# Table of electron affinity, minimum direct gap and ionisation energy for films with (110) faces

The table lists 7 films with (110) faces with their electron affinity, minimum direct gap and ionisation energy. We calculate all values with PBEsol in Quantum ESPRESSO. The crystal structures come from an earlier relaxation with LDA.

\begin{tabular}{lrrrrr}
\hline
crystal & crystal structure & film & electron affinity (eV) & minimum direct gap (eV) & ionisation energy (eV) \\
\hline
SiO2(110) & C222\_1 & 12.9 Å & 4.442 & 2.38 & 6.83 \\
In2SbP(110) & – & 9 Å, P at the surface & 4.325 & 0.55 & 4.87 \\
TiO2(110) & I4\_1/amd & 6.6 Å & 4.232 & 2.24 & 6.47 \\
GaN(110) & – & 8 Å, Ga at the surface & 4.116 & 1.73 & 5.74 \\
In2SbAs(110) & – & 9 Å, As at the surface & 4.068 & 0.67 & 4.74 \\
InSb(110) & – & 9 Å, Sb at the surface & 3.849 & 0.86 & 4.57 \\
KNaH2(110) & P4/mmm & 15.4 Å & 1.095 & 2.77 & 3.63 \\
\hline
\end{tabular}

Compare the electron affinity with the minimum direct gap. No clear trend links them in this set. The electron affinity of GaN(110) is 4.116 eV. The electron affinity of In2SbAs(110) is 4.068 eV, nearly the same. Yet the minimum direct gap is 1.73 eV for GaN(110) and 0.67 eV for In2SbAs(110).